### Table of formation energy and volume per atom: crystals of space group Amm2

The table below lists the formation energy and volume per atom of 7 crystals of space group Amm2, calculated at the PET-OMat-S level with UPET. The mean atomic mass column comes from the formula alone and involves no calculation.

```
crystal      mean atomic mass (u)  formation energy (eV/atom)  volume per atom (Å³)
MnWC2                       65.70                       0.657                   9.3
SiGe3SnPb2C                 98.89                       0.473                  25.7
NiAgPdSn                    97.92                      -0.183                  16.2
Mo2SiGe3                    72.98                      -0.192                  14.9
TaMnFe                      97.24                      -0.249                  12.9
Pd5PtGe3                   105.01                      -0.519                  15.6
Al3CoNiPt                   65.61                      -0.709                  12.9
```

There is a general tendency for the mean atomic mass to be higher where the volume per atom is larger. This does not hold for every pair. SiGe3SnPb2C has the larger volume per atom (25.7 Å³ against 15.6 Å³ for Pd5PtGe3), yet its mean atomic mass is lower: 98.89 u against 105.01 u. For the 3 entries that contain germanium, the mean volume per atom is 18.7 Å³. The remaining entries have a mean of 12.8 Å³.